Tabulated are calculated electron affinity and band gap (LDA, the unnamed code) for 11 single layers.

| crystal | electron affinity (eV) | band gap (eV) |
|---|---|---|
| BSb | 4.4 | 0.29 |
| FePS4 | 5.2 | 0.31 |
| HfSe2 | 5.2 | 0.33 |
| P2Te2Se | 4.1 | 0.55 |
| Y2Te2Se | 5.2 | 0.65 |
| GePbS2 | 3.2 | 1.29 |
| WO2 | 5.1 | 1.41 |
| PbS | 3.1 | 1.50 |
| GaTeCl | 4.3 | 2.25 |
| PbI2 | 4.0 | 2.38 |
| BN | 1.5 | 4.61 |

The band gap is largest for BN, at 4.61 eV, and smallest for BSb, at 0.29 eV. Crystals with a larger band gap mostly have a smaller electron affinity. One departure: Y2Te2Se exceeds BSb in band gap (0.65 eV against 0.29 eV), while its electron affinity of 5.2 eV is larger than the 4.4 eV of BSb. WO2 and P2Te2Se also deviate, since WO2 has the larger band gap (1.41 eV vs. 0.55 eV) but the larger electron affinity (5.1 eV vs. 4.1 eV). A mean band gap of 0.51 eV holds for the 3 crystals that contain selenium, compared with 1.76 eV for the others.